**Calculated change in volume per atom, distance to the site's neighbours and maximum gap near the Fermi level of point defects in crystals that contain iodine**

The following table gives the calculated change in volume per atom, distance to the site's neighbours and maximum gap near the Fermi level of 13 point defects in crystals that contain iodine. The calculations were carried out with r2SCAN+D3(BJ) in VASP.

| crystal | crystal structure | defect | change in volume (%) | mean distance to neighbours (Å) | max. gap near the Fermi level (eV) |
|---|---|---|---|---|---|
| HfIN | R-3m | Y-doped, cell of 24 atoms | 2.09 | 2.3218 | 1.389 |
| SbI3Cl8 | P-1 | 16.7% Se | 0.63 | 2.4828 | 0.480 |
| Ga2SnI6 | R3 | Bi-doped, cell of 36 atoms | 0.01 | 3.2779 | 1.833 |
| SbSeI | Pnma | 8.33% Te | −0.19 | 2.9606 | 1.061 |
| SbSI | Pnma | Mg-doped, cell of 24 atoms | −0.29 | 2.5387 | 1.931 |
| BiSI | Pnma | Pb-doped, cell of 24 atoms | −0.32 | 2.8283 | 2.053 |
| NbI2O | C2 | 25% Ta | −0.47 | 1.9407 | 1.014 |
| BiSeI | Pnma | Te-doped, cell of 24 atoms | −0.59 | 3.1241 | 0.919 |
| SbI3 | R-3 | Te-doped, cell of 32 atoms | −0.82 | 2.9602 | 1.773 |
| MgI2 | CdI2 type | Br-doped, cell of 27 atoms | −1.01 | 2.7196 | 4.230 |
| BiI | C2/m | S-doped, cell of 24 atoms | −2.70 | 2.6011 | 0.645 |
| Bi2TeI | R-3m | 25% Pb, −1.6% biaxial strain in the (0001) plane | −3.39 | 3.2387 | 0.356 |
| AgIO4 | I-42m | S-doped, cell of 24 atoms | −5.13 | 1.4860 | 1.961 |

At one end of the range lies Y-doped HfIN, with a change in volume per atom of 2.09 %, and at the other end lies S-doped AgIO4, with a change in volume per atom of −5.13 %. When the entries are compared, no systematic connection is found between the change in volume per atom and the maximum gap near the Fermi level.